We run MACE-MPA-0+D3(BJ) calculations in MACE on 12 crystals of space group C2/m and collect their density and volume per atom in the table below. The formula alone fixes the mean atomic mass, so that column needs no calculation.

| crystal | density (g/cm³) | mean atomic mass (u) | volume per atom (Å³) |
|---|---|---|---|
| Rb2GeS3 | 3.086 | 56.6 | 30.47 |
| CsLuS2O8 | 3.823 | 41.7 | 18.10 |
| SrCa3O4 | 3.873 | 34.0 | 14.57 |
| LiBiCl4 | 3.881 | 59.6 | 25.51 |
| Ti2Sn3S10 | 4.144 | 51.5 | 20.64 |
| Si3SnO8 | 5.113 | 27.6 | 8.96 |
| ScAl3Ga2N6 | 5.261 | 29.1 | 9.19 |
| LaScO3 | 5.311 | 46.4 | 14.50 |
| Y2O3 | 5.413 | 45.2 | 13.85 |
| Sn3Se4S2 | 5.561 | 81.8 | 24.42 |
| Sc2AlAg3O6 | 5.756 | 44.7 | 12.90 |
| ScIn3Cu4O8 | 5.835 | 48.2 | 13.72 |

Mean atomic mass and volume per atom tend to move together here: a higher mean atomic mass usually comes with a larger volume per atom. Not every pair follows it. ScIn3Cu4O8 has a mean atomic mass of 48.2 u and CsLuS2O8 one of 41.7 u, but the volume per atom of ScIn3Cu4O8 is 13.72 Å³, which is smaller than the 18.10 Å³ of CsLuS2O8. Of all these crystals, Si3SnO8 shows the smallest volume per atom at 8.96 Å³, while Rb2GeS3 reaches 30.47 Å³, the largest volume per atom here.

We cannot tell from calculations of this kind whether each crystal here can actually be made, and some are known only on paper.